# Net spin moment per atom, degree of spin polarisation near the Fermi level and density of states near the Fermi level for crystals that contain vanadium: calculated values

The following table holds calculated values of the net spin moment per atom, degree of spin polarisation near the Fermi level and density of states near the Fermi level for 12 crystals that contain vanadium. The calculations were done with PW91 in FLEUR. Before these calculations, the structures were relaxed with PBEsol. The mean atomic mass is not a result of the calculations but follows directly from the formula.

```
crystal           net moment per atom (μB)  mean atomic mass (u)  degree of spin polarisation (%)  DOS within 0.2 eV of the Fermi level (states/eV per atom)
TiVO4 (Cmmm)                         0.167                  27.1                            98.99                                                        0.5
VO2 (P4_2/mnm)                       0.333                  27.6                            91.82                                                        0.5
VFe (CsCl type)                      0.378                  53.4                            60.83                                                        1.3
VNi2Sn (Heusler)                     0.199                  71.8                            48.78                                                        1.2
ZrVGe2 (P4/mmm)                      0.174                  71.9                            43.95                                                        0.8
VPt3 (I4/mmm)                        0.135                 159.0                            30.14                                                        0.9
VPd3 (I4/mmm)                        0.124                  92.6                            29.21                                                        0.8
VSn2 (P6_422)                        0.163                  96.1                            29.15                                                        0.7
VPb3 (Pm-3n)                         0.802                 168.1                            22.82                                                        0.8
V3Te4 (C2/m)                         0.302                  94.7                            15.59                                                        0.7
V3Se4 (C2/m)                         0.281                  67.0                            14.17                                                        0.5
VTe2 (CdI2 type)                     0.211                 102.0                             0.20                                                        0.7
```

The degree of spin polarisation near the Fermi level is highest for TiVO4 (98.99 %) and lowest for VTe2 (0.20 %). A tendency can be seen for the degree of spin polarisation near the Fermi level to be lower where the mean atomic mass is higher. Against this tendency, VPt3 has a higher mean atomic mass than V3Se4 (159.0 u against 67.0 u) and still a higher degree of spin polarisation near the Fermi level (30.14 % against 14.17 %).